The table below lists the calculated mean nearest-neighbour distance and density of 13 crystals of space group P3m1, obtained with MS2 in GPAW. The mean atomic mass is not a calculated result: it follows directly from the formula.

| crystal | mean nearest-neighbour distance (Å) | mean atomic mass (u) | density (g/cm³) |
|---|---|---|---|
| In2SbAs | 2.686 | 107 | 5.66 |
| InAlSb2 | 2.707 | 96 | 5.05 |
| Ga2SbAs | 2.514 | 84 | 5.42 |
| In2AsP | 2.577 | 84 | 5.19 |
| Al2SbAs | 2.521 | 63 | 4.00 |
| AlInAsP | 2.476 | 62 | 4.27 |
| GaInP2 | 2.425 | 62 | 4.43 |
| Ga2AsP | 2.403 | 61 | 4.67 |
| Ga3AsP2 | 2.390 | 58 | 4.47 |
| ScInN2 | 2.120 | 47 | 5.23 |
| Al2GaAsP2 | 2.390 | 43 | 3.38 |
| Al2AsP | 2.397 | 40 | 3.06 |
| Si5Ge | 2.359 | 36 | 2.88 |

The mean nearest-neighbour distance ranges from 2.120 Å for ScInN2 up to 2.707 Å for InAlSb2. If the rows are compared pairwise, the one with the larger mean nearest-neighbour distance usually also has the higher mean atomic mass. Compare Al2AsP with ScInN2. With 2.397 Å against 2.120 Å, Al2AsP has the larger mean nearest-neighbour distance, and still its mean atomic mass is lower: 40 u against 47 u. Going down a group for a single element gives the series Al2AsP 2.397 Å, Ga2AsP 2.403 Å, In2AsP 2.577 Å, along which the mean nearest-neighbour distance increases at every step.